### Comparing distance to the site's neighbours and change in volume per atom across point defects in crystals that contain oxygen

The table lists the distance to the site's neighbours and change in volume per atom of 15 point defects in crystals that contain oxygen. We calculate all values with PBE+D3 in SIESTA.

```
crystal    crystal structure                                           defect  mean distance to neighbours (Å)  change in volume (%)
Mg6ZnSnO8               C2/m                                         8.33% Al                           1.9463                   0.7
Zn2CdO3                 P3m1                       In-doped, cell of 36 atoms                           2.0967                   0.1
MgZn2CdO4                R3m                                          6.25% P                           2.3834                   2.6
GeSnO4                  Cmmm                       Bi-doped, cell of 24 atoms                           2.2088                   7.1
BaSn2PbO6               Amm2                                          16.7% F                           2.3587                  10.2
CdO                rock salt                       Cl-doped, cell of 32 atoms                           2.6006                   3.8
MgZnO2                    Cm  25% La, −2% biaxial strain in the (10-10) plane                           2.2866                   8.3
ZnO                 wurtzite                                         6.25% Al                           1.8206                  -0.1
MgZn4O5                I-4m2                                           10% Cl                           2.4250                   7.3
MgZn3O4                I-42m                       Al-doped, cell of 32 atoms                           1.8260                   0.3
SnSiO4                  Cmmm                       Sb-doped, cell of 24 atoms                           2.1126                   1.9
SiO2                  P6_322                       Ge-doped, cell of 36 atoms                           1.7622                   1.0
SrCu2O2             I4_1/amd                                            25% N                           1.8268                   0.4
GeO2                  P3_221                                         11.1% Al                           1.7790                   0.2
NaLiAl2O4                 Pc                       Mg-doped, cell of 32 atoms                           2.0785                   2.2
```

Of all the crystals here, Cl-doped CdO shows the largest distance to the site's neighbours, at 2.6006 Å, while Ge-doped SiO2 shows the smallest distance to the site's neighbours, at 1.7622 Å. Crystals with a larger change in volume per atom tend to have a larger distance to the site's neighbours as well. Compared with In-doped Zn2CdO3, Ge-doped SiO2 goes against the trend. It has a larger change in volume per atom, 1.0 % instead of 0.1 %, and still its distance to the site's neighbours of 1.7622 Å is smaller than the 2.0967 Å of In-doped Zn2CdO3. Averaged over the 3 crystals that contain cadmium, the distance to the site's neighbours is 2.3602 Å. For the remaining crystals, the mean is 2.0359 Å.